This entry collects 14 crystals that contain indium. For each one I list the volume per atom, density, Young's modulus and Debye temperature, calculated in UPET 0.3.1 at the PET-OMAD-S level.

```
crystal	structure	volume per atom (Å³)	density (g/cm³)	Young's modulus (GPa)	elastic Debye temperature (K)
InBi	P4/mmm	28.411	9.463	23.50	103.65
GaInSb2	R-3m	25.224	7.045	44.60	174.20
GaIn2Te3	P-3m1	27.499	6.865	49.49	182.36
GaIn2Sb3	I-4m2	32.507	5.659	56.84	205.59
AlGa2In3Sb6	C222	31.585	5.439	59.12	216.62
InAs	Pa-3	25.638	6.145	65.54	228.89
In2CdSnAs3P	P1	27.394	5.429	66.86	240.38
In2CS	P3m1	20.638	5.506	83.86	293.57
LuInN2	P3m1	15.775	8.363	110.55	296.15
Al3Ga6In2SbP12	C2	21.640	3.908	71.33	313.53
GaIn3AsN3	Amm2	17.138	6.433	107.56	324.53
AlGa2InS6	R3	18.732	4.198	85.71	347.54
Y3Sc2InP6	P3m1	20.487	4.440	113.77	382.83
ScInN2	Pmmn	11.849	6.579	265.78	582.79
```

I get the lowest Young's modulus for InBi (23.50 GPa) and the highest Young's modulus for ScInN2 (265.78 GPa). Where the Young's modulus is higher, the Debye temperature is usually higher too. The rule is not strict. I note LuInN2 as an exception. Against AlGa2InS6, it has the higher Young's modulus (110.55 GPa against 85.71 GPa), while its Debye temperature is lower (296.15 K against 347.54 K). Taking only the 3 crystals that contain nitrogen, I get a mean Young's modulus of 161.30 GPa. The others give 65.51 GPa.